The table lists 9 magnesium vacancies with their maximum shift of a host atom and density of states near the Fermi level, calculated with PBE in VASP 6.6.1.

```json
[
  {"crystal": "Mg", "crystal structure": "R-3m", "defect": "Mg vacancy (site 1 of 2), cell of 26 atoms", "max. shift of a host atom (Å)": 0.032, "DOS within 0.4 eV of the Fermi level (states/eV per atom)": 0.5},
  {"crystal": "Mg14SiBi", "crystal structure": "Amm2", "defect": "Mg vacancy (site 1 of 7), cell of 31 atoms", "max. shift of a host atom (Å)": 0.074, "DOS within 0.4 eV of the Fermi level (states/eV per atom)": 0.5},
  {"crystal": "Mg5In", "crystal structure": "P-62m", "defect": "Mg vacancy (next to 3 In and 9 Mg), cell of 35 atoms", "max. shift of a host atom (Å)": 0.080, "DOS within 0.4 eV of the Fermi level (states/eV per atom)": 0.4},
  {"crystal": "LiMg3Ag4", "crystal structure": "Im-3m", "defect": "Mg vacancy, cell of 31 atoms", "max. shift of a host atom (Å)": 0.107, "DOS within 0.4 eV of the Fermi level (states/eV per atom)": 0.3},
  {"crystal": "Mg3FeB8", "crystal structure": "Cmmm", "defect": "Mg vacancy (site 1 of 2), cell of 23 atoms", "max. shift of a host atom (Å)": 0.119, "DOS within 0.4 eV of the Fermi level (states/eV per atom)": 0.3},
  {"crystal": "Mg14HfSn", "crystal structure": "Amm2", "defect": "Mg vacancy (site 5 of 7), cell of 31 atoms", "max. shift of a host atom (Å)": 0.133, "DOS within 0.4 eV of the Fermi level (states/eV per atom)": 0.5},
  {"crystal": "Mg5Ge", "crystal structure": "R32", "defect": "Mg vacancy (next to 2 Ge and 10 Mg), cell of 23 atoms", "max. shift of a host atom (Å)": 0.147, "DOS within 0.4 eV of the Fermi level (states/eV per atom)": 0.4},
  {"crystal": "MgMnGe", "crystal structure": "P4/nmm", "defect": "Mg vacancy, cell of 23 atoms", "max. shift of a host atom (Å)": 0.162, "DOS within 0.4 eV of the Fermi level (states/eV per atom)": 0.6},
  {"crystal": "Mg14ZnAl", "crystal structure": "Amm2", "defect": "Mg vacancy (site 3 of 7), cell of 31 atoms", "max. shift of a host atom (Å)": 0.335, "DOS within 0.4 eV of the Fermi level (states/eV per atom)": 0.4}
]
```

The density of states near the Fermi level is of no clear help in judging the maximum shift of a host atom for these crystals. The largest maximum shift of a host atom in the table is found for the Mg vacancy in Mg14ZnAl (0.335 Å), the smallest for the Mg vacancy in Mg (0.032 Å).